Using GPAW with PBE, we calculated the mean nearest-neighbour distance and formation energy of 16 crystals of space group Pm-3m. Here are the numbers. Unlike the other columns, the mean atomic mass is simply worked out from the formula.

```
crystal      mean nearest-neighbour distance (Å)  mean atomic mass (u)  formation energy (eV/atom)
CaLi2Si                                   2.7341                    21                       -0.07
YB6                                       1.8260                    22                       -0.40
Li4Mg8Ga3Ag                               2.8690                    34                       -0.20
ZnNi3C                                    2.0415                    51                       -0.08
Nb3MoN4                                   2.1955                    54                       -0.76
Zr3HfC4                                   2.3450                    63                       -0.95
Ga3AlAs4                                  2.6878                    67                       -0.07
BaCd3O4                                   2.5140                    67                       -1.19
Ca3TlN                                    2.6812                    68                       -0.63
BaCd3S4                                   2.9067                    75                       -0.72
TiTa3B4                                   2.2920                    79                       -0.61
Mg3ZnTe4                                  2.9616                    81                       -0.64
Sr4TeSe3                                  3.2076                    89                       -1.95
LaY3Se4                                   2.9303                    90                       -1.81
BaCd3Se4                                  3.0276                    99                       -0.70
BaCd3Te4                                  3.2280                   123                       -0.48
```

On the whole, the mean nearest-neighbour distance goes up with the mean atomic mass: where the mean atomic mass is higher, the mean nearest-neighbour distance is mostly larger too. For TiTa3B4 against Li4Mg8Ga3Ag it works the other way: the higher mean atomic mass belongs to TiTa3B4 (79 u against 34 u), but the mean nearest-neighbour distance of TiTa3B4 is smaller (2.2920 Å against 2.8690 Å). For the series BaCd3O4 2.5140 Å, BaCd3S4 2.9067 Å, BaCd3Se4 3.0276 Å, BaCd3Te4 3.2280 Å, replacing the element with the next one down the group raises the mean nearest-neighbour distance every time.